Minimum direct gaps for a set of crystals of space group Pmm2

We calculate the minimum direct gaps of 8 crystals of space group Pmm2. We use LDA and run the calculations in VASP. The table below shows the results. We take the structures as relaxed with PBEsol. The column of mean atomic mass needs no calculation. The formula determines it.

| crystal | mean atomic mass (u) | minimum direct gap (eV) |
|---|---|---|
| Sr2ZrPbO6 | 56.97 | 1.5 |
| Ta2NbVO10 | 47.55 | 1.6 |
| ZrHfGe2O6 | 51.10 | 1.9 |
| ZrSn2Pb3O9 | 72.95 | 2.1 |
| ZrTiPb2O6 | 64.95 | 2.2 |
| HfSnPb2O6 | 80.76 | 2.4 |
| Ca2ScNbO6 | 31.40 | 2.5 |
| ZrHf3O8 | 62.89 | 4.4 |

In this table the minimum direct gap and the mean atomic mass show no clear relation. The minimum direct gap of ZrHf3O8 is 4.4 eV. This is the largest value here. The smallest value belongs to Sr2ZrPbO6, at 1.5 eV. The 3 crystals that contain hafnium have a mean minimum direct gap of 2.9 eV. The others have a mean of 2.0 eV.